**Calculated shear modulus and volume per atom of crystals of two elements**

Here 9 crystals of two elements are set side by side by their shear modulus and volume per atom. Every value was computed with SevenNet-0 using SevenNet 0.13.0.

```
crystal  structure  shear modulus (GPa)  volume per atom (Å³)
Ni7Pd         Pmmm                 69.5                11.409
Co3Ru       Cmc2_1                 49.9                11.566
MnW3         Fm-3m                 39.1                15.377
InRh     CsCl type                 38.3                17.037
CaF2      fluorite                 34.7                14.006
FeMo7        Im-3m                 16.9                15.462
ScSb     rock salt                 13.1                25.849
Al9Ru2      P2_1/c                 12.7                16.389
Ge11Sn        P3m1                 11.7                24.849
```

The shear modulus and the volume per atom tend to pull in opposite directions: where the shear modulus is higher, the volume per atom is usually smaller. The comparison between InRh and FeMo7 breaks the pattern. The shear modulus is 38.3 GPa for InRh and 16.9 GPa for FeMo7, but the volume per atom of InRh, 17.037 Å³, is larger than the 15.462 Å³ found for FeMo7. At one end of the range stands Ni7Pd, whose shear modulus of 69.5 GPa is the highest here. At the other end is Ge11Sn, with 11.7 GPa.